Calculated density of states near the Fermi level and Fermi velocity of crystals that contain silver

The density of states near the Fermi level and Fermi velocity of 11 crystals that contain silver were calculated with TPSS by means of VASP. The values are reported in the table below. Relaxation of the crystal structures had been carried out with PBEsol before the present calculations were made. Unlike the other quantities, the mean atomic mass follows from the formula and is not a calculated result.

```
crystal,structure,DOS within 0.2 eV of the Fermi level (states/eV per atom),mean Fermi velocity (×10⁵ m/s),mean atomic mass (u)
Cu2AgIr,C2/m,0.658,4.02,106.80
TaAgP2,R-3m,0.344,3.98,87.69
Al2CuAg,R3m,0.277,9.08,56.34
NiCuAgSn,F-43m,0.447,7.33,87.20
NiAg,P4/mmm,1.093,3.15,83.28
AgAu2,Immm,0.257,12.34,167.27
AgPt,WC type,0.385,8.84,151.48
Mg2AgPt,P4/mmm,0.329,8.01,87.89
AgMo,WC type,0.724,6.02,101.91
CoAg2,CdI2 type,0.708,4.53,91.56
AlAgAu,R3m,0.249,10.58,110.61
```

At one end of the range lies AgAu2, with a Fermi velocity of 12.34 ×10⁵ m/s, and at the other end lies NiAg, with a Fermi velocity of 3.15 ×10⁵ m/s. In general, a higher density of states near the Fermi level is accompanied by a lower Fermi velocity, although the relation is not strict. An exception is provided by AgMo and TaAgP2. The density of states near the Fermi level is higher for AgMo, at 0.724 states/eV per atom compared with 0.344 states/eV per atom, yet the Fermi velocity of AgMo is higher, at 6.02 ×10⁵ m/s compared with 3.98 ×10⁵ m/s.